## Fermi velocity and density of states near the Fermi level for crystals of the CsCl type

For this exercise, 16 crystals of the CsCl type were calculated with LDA in Elk, and the table gives their Fermi velocity and density of states near the Fermi level. A relaxation with PBEsol preceded these calculations and provided the crystal structures. The mean atomic mass is taken from the formula, not computed in the calculations.

```
crystal  mean Fermi velocity (×10⁵ m/s)  DOS within 0.2 eV of the Fermi level (states/eV per atom)  mean atomic mass (u)
MgZn                               13.1                                                        0.3                 44.84
AlCu                                9.1                                                        0.3                 45.26
SrLi                                4.5                                                        1.1                 47.28
LiPd                                7.4                                                        0.4                 56.68
MnNi                                3.4                                                        0.9                 56.82
AlRh                                5.6                                                        0.3                 64.95
VRu                                 3.2                                                        1.5                 76.01
YRh                                 4.8                                                        0.5                 95.91
SrCd                                5.7                                                        0.7                100.02
YCd                                 2.9                                                        1.2                100.66
LiPt                               10.0                                                        0.4                101.01
MgTl                               13.0                                                        0.4                114.34
ZnAu                               15.3                                                        0.2                131.18
TaNb                                5.4                                                        1.5                136.93
HfSn                                3.7                                                        1.3                148.60
BaHg                                6.9                                                        0.7                168.96
```

If we order the crystals by density of states near the Fermi level, the Fermi velocity mostly falls along the list. Not every pair follows this. Although TaNb has a higher density of states near the Fermi level than MnNi (1.5 states/eV per atom against 0.9 states/eV per atom), its Fermi velocity is higher (5.4 ×10⁵ m/s against 3.4 ×10⁵ m/s). Another exception is found when we compare LiPd with AlRh. The density of states near the Fermi level of LiPd is higher, 0.4 states/eV per atom against 0.3 states/eV per atom, but its Fermi velocity is higher: 7.4 ×10⁵ m/s for LiPd and 5.6 ×10⁵ m/s for AlRh.